# Densities of states near the Fermi level computed for crystals of two elements

VASP 6.6.1 was used to calculate the densities of states near the Fermi level of 10 crystals of two elements with r2SCAN+rVV10, and the results were entered in the table. Structural relaxation had been carried out earlier with a different method, PBE. Unlike the other columns, the mean atomic mass was derived from the formula rather than calculated.

```
crystal     structure  DOS within 0.2 eV of the Fermi level (states/eV per atom)  mean atomic mass (u)
ZrOs        CsCl type                                                       0.17                   141
Ir2P     antifluorite                                                       0.27                   138
TaAs          WC type                                                       0.14                   128
Sn5As3            R3m                                                       0.51                   102
Nb3Sn           Pm-3n                                                       1.35                    99
TaN         NiAs type                                                       0.24                    97
CuRh        NiAs type                                                       1.12                    83
Ge3C               Cm                                                       0.08                    57
Ni3S2             R32                                                       0.42                    48
VN           P6_3/mmc                                                       0.37                    32
```

The density of states near the Fermi level ranged from 0.08 states/eV per atom for Ge3C to 1.35 states/eV per atom for Nb3Sn. No clear relation between the density of states near the Fermi level and the mean atomic mass appeared in this table.